Listed here are 8 films that contain gallium with their mean nearest-neighbour distance and surface energy, as calculated with MACE-MPA-0 in MACE.

```
crystal           crystal structure    film  mean nearest-neighbour distance (Å)  surface energy (J/m²)
GaInBi2(11-20)                 P3m1   4.6 Å                               2.7978                   0.23
AlGaBiSb(11-20)                 R3m   4.5 Å                               2.6890                   0.37
GaInSbAs(11-20)                P3m1   4.3 Å                               2.5366                   0.37
GaBP2(11-20)                   P3m1   5.2 Å                               2.0311                   0.43
Ga2PN(100)                   Pmn2_1   5.2 Å                               2.0148                   0.58
EuAl2GaAs(11-20)               P3m1   4.2 Å                               2.6699                   0.67
Al2GaAsP2(11-20)               P3m1   5.9 Å                               2.3471                   0.72
Al2GaN3(100)                 Cmc2_1  14.1 Å                               1.8839                   2.07
```

- I find the largest mean nearest-neighbour distance for GaInBi2(11-20) and the smallest for Al2GaN3(100), at 2.7978 Å and 1.8839 Å respectively.
- I see a general tendency for the surface energy to be lower in crystals whose mean nearest-neighbour distance is larger.
- The surface energy of EuAl2GaAs(11-20) is higher than that of GaBP2(11-20) (0.67 J/m² against 0.43 J/m²), even though EuAl2GaAs(11-20) has the larger mean nearest-neighbour distance (2.6699 Å against 2.0311 Å).